Calculated with HSE06 in the unnamed plane-wave code, the longitudinal speed of sound, Poisson's ratio and density of states near the Fermi level of 10 crystals that contain palladium are collected in the table below.

| crystal | structure | longitudinal speed of sound (km/s) | Poisson's ratio | DOS within 0.2 eV of the Fermi level (states/eV per atom) |
|---|---|---|---|---|
| PdPb | NiAs type | 3.2 | 0.3885 | 0.434 |
| PdGe | Pnma | 4.7 | 0.3367 | 0.258 |
| GaPd5P | P4/mmm | 5.2 | 0.3273 | 0.098 |
| AlPd | CsCl type | 5.6 | 0.3416 | 0.256 |
| NiCuPd4Sn2 | Pmmm | 4.6 | 0.3460 | 0.299 |
| SrPdGe3 | I4mm | 4.2 | 0.3421 | 0.322 |
| Pd3Se2 | R32 | 4.1 | 0.3372 | 0.290 |
| GaPd | CsCl type | 4.3 | 0.4011 | 0.293 |
| NiCuPdSn | Pmmm | 4.7 | 0.3368 | 0.312 |
| In2Pd | antifluorite | 3.8 | 0.3586 | 0.328 |

As a rule, a higher density of states near the Fermi level goes with a lower longitudinal speed of sound in this table, though not in every case. NiCuPdSn and Pd3Se2 go against this tendency. The density of states near the Fermi level of NiCuPdSn is higher (0.312 states/eV per atom against 0.290 states/eV per atom), but its longitudinal speed of sound is higher (4.7 km/s against 4.1 km/s).